**Values of mean nearest-neighbour distance, maximum zone-centre phonon frequency without LO shift and density in crystals of three elements**

The table lists the mean nearest-neighbour distance, maximum zone-centre phonon frequency without LO shift and density of 11 crystals of three elements. All values come from calculations with PET-OMat-S in UPET 0.3.1.

```
crystal            mean nearest-neighbour distance (Å)  max. phonon at Γ, no LO shift (cm⁻¹)  density (g/cm³)
CsNa2P (Heusler)                                  3.31                                   139              3.1
Zn5CuO6 (P3m1)                                    1.99                                   516              5.5
Al2NiRh (P3m1)                                    2.46                                   414              6.5
NiSnN2 (P3m1)                                     2.02                                   522              6.5
Zr5C2N3 (C2/m)                                    2.30                                   573              6.9
Zr4ZnPt (C2/m)                                    2.91                                   213              8.5
FeCo2Ni2 (I4/mmm)                                 2.47                                   276              8.8
CoAuSi2 (Pmc2_1)                                  2.33                                   372              9.1
Ga2In3Pt3 (Pmm2)                                  2.69                                   232             10.8
FePt3B4 (Pm)                                      2.01                                   784             13.9
NiPtW2 (Pmmm)                                     2.63                                   211             17.7
```

At 784 cm⁻¹, the maximum zone-centre phonon frequency without LO shift of FePt3B4 is the highest in the table. The lowest maximum zone-centre phonon frequency without LO shift belongs to CsNa2P, with 139 cm⁻¹. The table shows a tendency for the mean nearest-neighbour distance to be smaller when the maximum zone-centre phonon frequency without LO shift is higher. Compared with Zn5CuO6, Zr5C2N3 has a higher maximum zone-centre phonon frequency without LO shift (573 cm⁻¹ against 516 cm⁻¹) and still a mean nearest-neighbour distance that is larger (2.30 Å against 1.99 Å).